Below are 16 crystals that contain copper. Their mean nearest-neighbour distance and density were calculated with PET-MAD-S 1.6. The program was UPET. The mean atomic mass comes from the formula alone. No calculation was needed for it.

\begin{tabular}{lrrrr}
\hline
crystal & structure & mean nearest-neighbour distance (Å) & mean atomic mass (u) & density (g/cm³) \\
\hline
Sc2Cu3Ru3C2 & P4mm & 2.1288 & 60.78 & 7.72 \\
CuInS2 & I-42d & 2.3561 & 60.62 & 4.75 \\
NiCuPd2Sn4 & C2/m & 2.6068 & 101.24 & 8.88 \\
CdCu4S5 & R3m & 2.2754 & 52.69 & 4.70 \\
SrLaCuO4 & I4mm & 2.1022 & 50.58 & 6.44 \\
InCu2Au & P-3m1 & 2.6728 & 109.72 & 11.28 \\
Li2LaYCu4P4 & P-3m1 & 2.4886 & 51.65 & 5.51 \\
Cu2HgGeTe4 & Ama2 & 2.5947 & 113.84 & 6.51 \\
Cs2GaCuI6 & Fm-3m & 3.0814 & 116.05 & 5.18 \\
Al8Cu2PtIr & P422 & 2.5448 & 60.85 & 6.63 \\
NaCuHgTe2 & P-4m2 & 2.8348 & 108.47 & 6.33 \\
CsCuSnN2 & P-4m2 & 2.3479 & 68.64 & 5.72 \\
Nb4Cu3 & P6/mmm & 2.5791 & 80.32 & 8.72 \\
CuAu2Sn3 & R-3c & 2.7029 & 135.60 & 10.41 \\
LaCu2 & P6/mmm & 2.7040 & 88.67 & 7.22 \\
Cu2HgSnS4 & I-42m & 2.3584 & 71.83 & 5.59 \\
\hline
\end{tabular}

The mean nearest-neighbour distance ranges from 2.1022 Å for SrLaCuO4 to 3.0814 Å for Cs2GaCuI6. Crystals with a larger mean nearest-neighbour distance mostly have a higher mean atomic mass as well. Not every pair follows the trend. For LaCu2, the mean nearest-neighbour distance is 2.7040 Å and the mean atomic mass is 88.67 u. For Cu2HgGeTe4, they are 2.5947 Å and 113.84 u. So LaCu2 has the larger mean nearest-neighbour distance but the lower mean atomic mass. Compare Li2LaYCu4P4 with Sc2Cu3Ru3C2. The mean nearest-neighbour distance is 2.4886 Å for Li2LaYCu4P4 and 2.1288 Å for Sc2Cu3Ru3C2. Li2LaYCu4P4 thus has the larger mean nearest-neighbour distance. Its mean atomic mass is nevertheless lower, with 51.65 u versus 60.78 u. This is another exception. CuAu2Sn3 (2.7029 Å) and LaCu2 (2.7040 Å) are close in mean nearest-neighbour distance. In mean atomic mass they are far apart, at 135.60 u and 88.67 u.

Keep in mind that some of these crystals exist only on paper. The calculations do not show which of them can be made.